# Crystals of three elements, computed net spin moment per atom and formation energy

The table holds calculated net spin moment per atom and formation energy of 9 crystals of three elements. Method: LDA. Program: Quantum ESPRESSO. Unlike the other values, the mean atomic mass is fixed by the formula.

| crystal | structure | mean atomic mass (u) | net moment per atom (μB) | formation energy (eV/atom) |
|---|---|---|---|---|
| Cr2TeSe | P4mm | 78 | 0.1 | -0.0905 |
| CrCoGe | P6_3/mmc | 61 | 0.6 | -0.1002 |
| Co2PdSi3 | P4mm | 51 | 0.0 | -0.4977 |
| CdNiO2 | P3m1 | 51 | 0.5 | -0.8214 |
| CdNi2O4 | spinel | 42 | 0.3 | -1.1028 |
| V2InO4 | spinel | 40 | 0.6 | -2.0972 |
| SrRuO3 | I4/mcm | 47 | 0.2 | -2.1796 |
| V2Mn2O7 | C2/m | 29 | 0.9 | -2.2697 |
| VOF | R-3 | 29 | 0.7 | -2.6332 |

- Where the net spin moment per atom is larger, the mean atomic mass is mostly lower.
- CrCoGe and SrRuO3 break the trend. The net spin moment per atom is larger for CrCoGe (0.6 μB) than for SrRuO3 (0.2 μB). The mean atomic mass is higher for CrCoGe (61 u) than for SrRuO3 (47 u).
- Split the table by whether the crystals contain vanadium. The 3 that do have a mean net spin moment per atom of 0.7 μB. The others have a mean of 0.3 μB.